## Calculated volume per atom, effective hole mass and density of crystals of space group R-3m

Using VASP 6.6.1, the volume per atom, effective hole mass and density were calculated at the r2SCAN level for 8 crystals of space group R-3m, and the values are summarised in the following table. Mean atomic masses were computed from the chemical formulae and do not depend on the calculations.

| crystal | mean atomic mass (u) | volume per atom (Å³) | hole mass (mₑ) | density (g/cm³) |
|---|---|---|---|---|
| CsPt2S3 | 103.21 | 26.02 | 1.34 | 6.588 |
| ZnGeO2 | 42.50 | 11.44 | 0.67 | 6.170 |
| NaSbN2 | 43.19 | 12.45 | 1.79 | 5.762 |
| CsLuS2 | 93.00 | 27.92 | 0.54 | 5.532 |
| NaCoO2 | 28.48 | 9.27 | 4.24 | 5.099 |
| Y3Sc4N7 | 38.90 | 12.82 | 0.37 | 5.038 |
| TiSn3S8 | 55.04 | 22.85 | 0.97 | 4.001 |
| KNaI2 | 78.97 | 38.81 | 1.00 | 3.379 |

At 38.81 Å³, the volume per atom of KNaI2 is the largest in the set. The smallest value, 9.27 Å³, belongs to NaCoO2. In general, the mean atomic mass tends to be higher where the volume per atom is larger. The comparison of KNaI2 with CsPt2S3 runs counter to this trend. Although KNaI2 has the larger volume per atom of the two (38.81 Å³ against 26.02 Å³), its mean atomic mass is lower (78.97 u against 103.21 u).